We report the mean nearest-neighbour distance, density and formation energy of 11 crystals that contain selenium, calculated at the LDA level with CP2K.

| crystal | mean nearest-neighbour distance (Å) | density (g/cm³) | formation energy (eV/atom) |
|---|---|---|---|
| Sc2Ge2Se5 (P-3m1) | 2.67 | 5.2 | -1.03 |
| ZnAl2Se4 (I-4) | 2.40 | 4.5 | -0.84 |
| Cd3SeS2 (I-4m2) | 2.53 | 5.2 | -0.62 |
| GaInSeS (R3m) | 2.48 | 5.1 | -0.59 |
| TiSn3TeSe3S4 (R3m) | 2.54 | 5.2 | -0.55 |
| SnPb2SeS2 (I4/mmm) | 2.89 | 7.5 | -0.54 |
| In8Se7S (P3m1) | 2.61 | 5.6 | -0.51 |
| Sn2Se3S (P-3m1) | 2.66 | 5.9 | -0.35 |
| InSb3Se6 (R3m) | 2.79 | 6.3 | -0.30 |
| In2Sb2Te3Se3 (R3m) | 2.87 | 6.6 | -0.30 |
| Hg4Te3Se (P-4m2) | 2.75 | 8.1 | -0.15 |

In general, mean nearest-neighbour distance and density rise together in this set. An exception is Sc2Ge2Se5, whose mean nearest-neighbour distance of 2.67 Å exceeds that of In8Se7S (2.61 Å), yet whose density (5.2 g/cm³) is lower than that of In8Se7S (5.6 g/cm³).